Density of states near the Fermi level and substitution energy for a set of point defects in crystals that contain nickel

Calculated with r2SCAN in VASP, the density of states near the Fermi level and substitution energy of 13 point defects in crystals that contain nickel are collected in the table below.

```
crystal,crystal structure,defect,DOS within 0.4 eV of the Fermi level (states/eV per atom),substitution energy (eV)
ThNi2,cubic Laves,"Pt-doped, cell of 24 atoms",0.965,-1.35
In2Ni3Se2,R-3m,"Pt-doped, cell of 28 atoms",0.477,-0.26
NiSb,NiAs type,"Sn-doped, cell of 32 atoms",0.471,-0.07
ZrAlNi,P-62m,"Sc-doped, cell of 27 atoms",0.501,0.00
Ni3Si,Cu3Au type,"Pt-doped, cell of 32 atoms",0.595,0.13
LiNi2P2,I4/mmm,"Mg-doped, cell of 25 atoms",0.483,0.25
FeNiPt2,P4/mmm,"Cu-doped, cell of 32 atoms",0.606,0.35
Ni3Pt,Cu3Au type,"Au-doped, cell of 32 atoms",1.140,0.68
CoNiSi2,Pmc2_1,"Ga-doped, cell of 32 atoms",0.322,0.68
NiPt4Mo2Si5,Pm,"Sb-doped, cell of 24 atoms",0.418,0.73
MnAl2Ni3,P4/mmm,"Fe-doped, cell of 24 atoms",0.457,0.84
AlNi7,Fm-3m,"Zn-doped, cell of 32 atoms",0.998,1.12
Ti2Al2NiCu2Ir,P-4m2,"Cd-doped, cell of 32 atoms",0.517,1.38
```

No clear relation between substitution energy and density of states near the Fermi level shows up in this table.